This brief records the surface energy, maximum atomic spin moment and mean nearest-neighbour distance calculated for 7 films that contain oxygen. All values came from LDA calculations run in the unnamed code.

```
crystal         crystal structure    film  surface energy (J/m²)  max. spin moment of an atom (μB)  mean nearest-neighbour distance (Å)
NaFeO2(11-20)                R-3m   5.7 Å                  1.416                               2.4                                1.947
CdNiO2(11-20)                P3m1   4.9 Å                  0.763                               1.5                                1.887
Li2FeNiO4(100)              I-4m2   3.9 Å                  0.859                               2.5                                1.859
TiVO4(010)                   Cmmm  12.9 Å                  0.627                               0.8                                1.849
MnMoO4(001)                  P2/c   9.5 Å                  1.443                               2.8                                1.847
TiAlO3(11-20)                 R3c   7.4 Å                  1.799                               0.7                                1.846
MnO2(100)                    Pnma  13.6 Å                  1.356                               2.4                                1.830
```

Sorting by the maximum atomic spin moment did not bring the surface energy into any clear order here.